**Films that contain zinc: computed ionisation energy, minimum direct gap and electron affinity**

Each row is one of 12 films that contain zinc. The columns hold the ionisation energy, minimum direct gap and electron affinity. We calculated them in GPAW with PBEsol. The crystal structures were relaxed beforehand with a different method, PBE.

```
crystal           crystal structure                    film  ionisation energy (eV)  minimum direct gap (eV)  electron affinity (eV)
Na2MgZnSb2(100)                   –  9 Å, Mg at the surface                     3.5                      0.3                    3.20
Zn3Be3Se2S4(010)                 Cm                   5.6 Å                     6.3                      2.6                    3.66
ZnCdSe2(11-20)                 P3m1                   6.3 Å                     5.9                      1.8                    4.06
ZnCdSeS(11-20)                 P3m1                   6.1 Å                     6.0                      1.9                    4.03
MgZn2SeS2(11-20)               P3m1                   7.9 Å                     6.1                      2.4                    3.74
ZnO(10-10)                 wurtzite                   8.5 Å                     5.9                      1.0                    4.92
ZnWO4(001)                     P2/c                   7.5 Å                     7.6                      2.8                    5.04
Zn4TeSe2S(11-20)               P3m1                   8.2 Å                     5.6                      1.9                    3.75
HgZnTe2(11-20)                 P3m1                   4.5 Å                     5.5                      2.0                    3.50
ZnSO4(100)                      I-4                   5.0 Å                     7.9                      4.4                    3.62
Zn2CdTe3(11-20)                P3m1                   8.9 Å                     5.3                      1.6                    3.71
ZnBeO2(110)                   I-42d                   7.6 Å                     6.3                      2.7                    3.78
```

In most cases a larger minimum direct gap goes with a higher ionisation energy. Compare HgZnTe2(11-20) with ZnCdSe2(11-20). The minimum direct gap is 2.0 eV for HgZnTe2(11-20) and 1.8 eV for ZnCdSe2(11-20). By the tendency, you would expect the opposite of what we find: the ionisation energy of HgZnTe2(11-20) is lower, 5.5 eV against 5.9 eV.